### Computed change in volume per atom and distance to the site's neighbours for point defects in crystals that contain oxygen

For 17 point defects in crystals that contain oxygen I ran LDA calculations in SIESTA 5.4.2 to get the change in volume per atom and distance to the site's neighbours. The values are in the table.

```
crystal    crystal structure                                                             defect  change in volume (%)  mean distance to neighbours (Å)
Ga2InCuO4              P-6m2                                                             25% As                19.818                             2.75
Mg7ZnO8                 Cmmm                                                           14.3% Au                 5.978                             2.25
SiO2                  rutile                                                              25% N                 3.598                             1.80
Li2CuO2                 Immm                                         Ag-doped, cell of 25 atoms                 2.937                             2.10
Li3Ti4O8                C2/m                                                           12.5% Hf                 2.243                             2.07
BaSrZr2O6               Imm2                                                            16.7% F                 2.102                             2.22
Ru3WO8                   R-3                                                            12.5% F                 1.770                             2.08
TiNbSbO6                 P-1                                                            4.17% N                 0.943                             2.04
WMoO6                   P4mm                                                            8.33% N                 0.908                             1.81
TiIrO4                  Cmmm                                                            12.5% N                 0.856                             1.95
WO3                     Pmmn  Ta-doped, −1% biaxial strain in the (100) plane, cell of 32 atoms                 0.710                             1.95
SnO2                P4_2/mnm                                         Zr-doped, cell of 24 atoms                 0.531                             2.08
MgZnO2                  P3m1                                                           11.1% Al                 0.003                             1.80
ZnO                 wurtzite                                                              25% N                -0.315                             1.94
SnO                   P4/nmm                  6.25% Ga, +2.4% biaxial strain in the (001) plane                -0.898                             2.07
Bi2BrClO2               P4mm                                         Cd-doped, cell of 24 atoms                -1.190                             2.29
SrBi2O4                 C2/m                                         Cd-doped, cell of 28 atoms                -1.959                             2.22
```

Sorting by the change in volume per atom does not bring the distance to the site's neighbours into any recognisable order. Of all rows, Ga2InCuO4 with 25% As shows the largest change in volume per atom, at 19.818 %. The smallest change in volume per atom belongs to Cd-doped SrBi2O4, at -1.959 %.